This entry records the mean nearest-neighbour distance, density and lattice parameter b of 10 crystals of space group P2/m that contain arsenic. The values came from PET-OMat-S calculations run in UPET 0.3.1.

```
crystal     mean nearest-neighbour distance (Å)  density (g/cm³)  b (Å)
OsAsP                                      2.41            10.12   2.98
TaNbAs4                                    2.64             8.60   3.43
Fe3NiAs8                                   2.36             7.36   2.95
CrFeAs4                                    2.40             6.98   2.92
Cr3CoAs4                                   2.47             6.82   3.62
CrMoAs4                                    2.51             6.75   3.09
CoAsS                                      2.27             6.05   3.38
GaAlAs2                                    2.50             4.20   4.08
BaCaMg4As4                                 2.79             3.69   4.46
RbMg4ScAs4                                 2.71             3.61   4.37
```

In most cases, a crystal with a larger mean nearest-neighbour distance also showed a larger lattice parameter b. OsAsP and CoAsS were one exception. Although OsAsP had the larger mean nearest-neighbour distance (2.41 Å, against 2.27 Å for CoAsS), its lattice parameter b of 2.98 Å was smaller than the 3.38 Å of CoAsS. The comparison of TaNbAs4 with GaAlAs2 likewise gave an exception. With 2.64 Å, TaNbAs4 had the larger mean nearest-neighbour distance (2.50 Å for GaAlAs2), but its lattice parameter b (3.43 Å) was smaller than that of GaAlAs2 (4.08 Å).